### Table of band gaps for crystals that contain chromium

Here we compare 14 crystals that contain chromium. We calculate their band gaps with r2SCAN, using GPAW 26.7.0. All structures here are relaxed beforehand with rev-vdW-DF2. Unlike the other columns, the mean atomic mass is not a calculated result but follows from the formula.

```
crystal     structure  mean atomic mass (u)  band gap (eV)
CrPS4            C2/m                 35.20          1.132
CrCl3             R-3                 39.59          2.391
CrMoS4          P-6m2                 46.03          0.276
CrSBr            Pmmn                 54.65          0.945
CrGaS2Br2        Pmm2                 57.61          1.026
NbCrAs2Cl2      P-6m2                 60.94          0.000
CrGaS2I2         Pmm2                 73.27          0.872
TaCrAs2Cl2      P-6m2                 75.61          0.000
CrMoSe4         P-6m2                 77.31          0.418
CrTeSe           P3m1                 86.19          0.000
CrWSe4          P-6m2                 91.95          0.376
CrMoTe4         P-6m2                109.72          0.000
TaCrTe4         P-6m2                123.89          0.000
CrWTe4          P-6m2                124.37          0.000
```

The series CrMoS4 0.276 eV, CrMoSe4 0.418 eV, CrMoTe4 0.000 eV changes one element down a group, and the band gap goes up at some steps and down at others. On the whole, the crystals with the larger band gap have the lower mean atomic mass.

CrWSe4 and NbCrAs2Cl2 break the tendency. The band gap is larger for CrWSe4 (0.376 eV, against 0.000 eV), while the mean atomic mass is higher for CrWSe4 (91.95 u, against 60.94 u). Another exception appears when we compare CrGaS2I2 with CrMoS4. Although CrGaS2I2 shows the larger band gap (0.872 eV against 0.276 eV for CrMoS4), its mean atomic mass is higher, with 73.27 u against 46.03 u. Splitting the table, we find a mean band gap of 0.000 eV among the 4 crystals that contain tellurium and 0.744 eV among the remaining ones.